**Crystals that contain boron: longitudinal speed of sound and density**

The longitudinal speed of sound and density of 13 crystals that contain boron were calculated with PBEsol in VASP and are tabulated below.

<table>
<tr><th>crystal</th><th>structure</th><th>longitudinal speed of sound (km/s)</th><th>density (g/cm³)</th></tr>
<tr><td>In2BSb3</td><td>I-4m2</td><td>3.765</td><td>5.90</td></tr>
<tr><td>HfTaB2</td><td>P4/mmm</td><td>5.710</td><td>12.48</td></tr>
<tr><td>Sc3SnB</td><td>Pm-3m</td><td>6.433</td><td>4.50</td></tr>
<tr><td>Al2BAs2P</td><td>P3m1</td><td>6.626</td><td>3.58</td></tr>
<tr><td>B4Sb2AsP</td><td>P3m1</td><td>7.036</td><td>5.36</td></tr>
<tr><td>InBN2</td><td>I-42d</td><td>7.675</td><td>6.67</td></tr>
<tr><td>InB3P4</td><td>P-43m</td><td>7.761</td><td>3.85</td></tr>
<tr><td>InB2PN2</td><td>I-4m2</td><td>8.255</td><td>5.07</td></tr>
<tr><td>Nb2MoB6</td><td>R-3m</td><td>8.910</td><td>7.15</td></tr>
<tr><td>B2AsP</td><td>P-4m2</td><td>9.065</td><td>4.22</td></tr>
<tr><td>MnCoB4</td><td>Pmm2</td><td>9.409</td><td>5.72</td></tr>
<tr><td>Zr2TiB6</td><td>R-3m</td><td>10.082</td><td>5.69</td></tr>
<tr><td>ZrTi2B6</td><td>R-3m</td><td>10.731</td><td>5.15</td></tr>
</table>

Across the table, density does not follow longitudinal speed of sound in any evident way. The density ranges from 3.58 g/cm³ for Al2BAs2P to 12.48 g/cm³ for HfTaB2.